Table of volume per atom and density: crystals that contain hafnium

Calculated with SevenNet-0 in SevenNet 0.13.0: volume per atom and density of 8 crystals that contain hafnium. Unlike the other columns, the mean atomic mass needs no calculation. The formula fixes it.

\begin{tabular}{lrrr}
\hline
crystal & mean atomic mass (u) & volume per atom (Å³) & density (g/cm³) \\
\hline
ZrHfZn2 (P4mm) & 100.12 & 18.761 & 8.9 \\
KHf2BiO6 (Amm2) & 70.11 & 14.444 & 8.1 \\
Hf2TiNbSi4 (Pm) & 76.26 & 16.303 & 7.8 \\
ZrHfTi4N6 (C2/m) & 45.44 & 10.402 & 7.3 \\
Sr2ZrHfO6 (Pmm2) & 54.09 & 14.561 & 6.2 \\
HfCdB2O6 (R-3) & 40.85 & 11.180 & 6.1 \\
HfSi2SnS8 (Pmmm) & 50.82 & 21.012 & 4.0 \\
ZrHfSiO6 (P2) & 43.75 & 21.218 & 3.4 \\
\hline
\end{tabular}

The density ranges from 3.4 g/cm³ for ZrHfSiO6 to 8.9 g/cm³ for ZrHfZn2. Crystals with a higher mean atomic mass mostly have a higher density as well. Against the trend, Hf2TiNbSi4 has a higher mean atomic mass than KHf2BiO6, 76.26 u against 70.11 u, and a density that is lower, 7.8 g/cm³ against 8.1 g/cm³. More room per atom explains why Hf2TiNbSi4 falls below KHf2BiO6 in density. The volume per atom is 16.303 Å³ for Hf2TiNbSi4 and 14.444 Å³ for KHf2BiO6. With density equal to mean atomic mass over volume per atom, this outweighs the heavier atoms of Hf2TiNbSi4. Split the table into the 3 crystals that contain silicon and the rest. The mean density is 5.1 g/cm³ in the first group and 7.3 g/cm³ in the second.